**Calculated band gap, volume per atom and density for crystals that contain germanium**

For 10 crystals that contain germanium, the band gap, volume per atom and density were calculated with MS2 using GPAW, and the results are collected in the table. No calculation was needed for the mean atomic mass, which followed from the formula.

```
crystal  structure  mean atomic mass (u)  band gap (eV)  volume per atom (Å³)  density (g/cm³)
GeSe2       P3_121                 76.86            1.5                 27.04             4.72
SiGe3        P-4m2                 61.49            0.7                 22.08             4.63
Si2GeSn      P-4m2                 61.88            0.6                 24.13             4.26
GeO2        P3_221                 34.88            3.6                 13.58             4.27
SiGe2Sn      P-4m2                 73.01            0.4                 24.64             4.92
GeO2        P3_121                 34.88            3.6                 13.58             4.27
NbGe2       P6_222                 79.39            0.0                 15.84             8.32
Si4GeC3      P-43m                 27.63            0.0                 12.74             3.60
GeO2      P4_12_12                 34.88            3.7                 14.66             3.95
Ge3Pb        P-4m2                106.27            0.0                 26.71             6.61
```

A higher mean atomic mass tended to go with a larger volume per atom in this set. Comparing NbGe2 with Si2GeSn went against the tendency: the mean atomic mass of NbGe2 was higher (79.39 u against 61.88 u), yet its volume per atom was smaller (15.84 Å³ against 24.13 Å³). The volume per atom ranged from 12.74 Å³ for Si4GeC3 to 27.04 Å³ for GeSe2, so these two crystals had the smallest and the largest volume per atom in the set.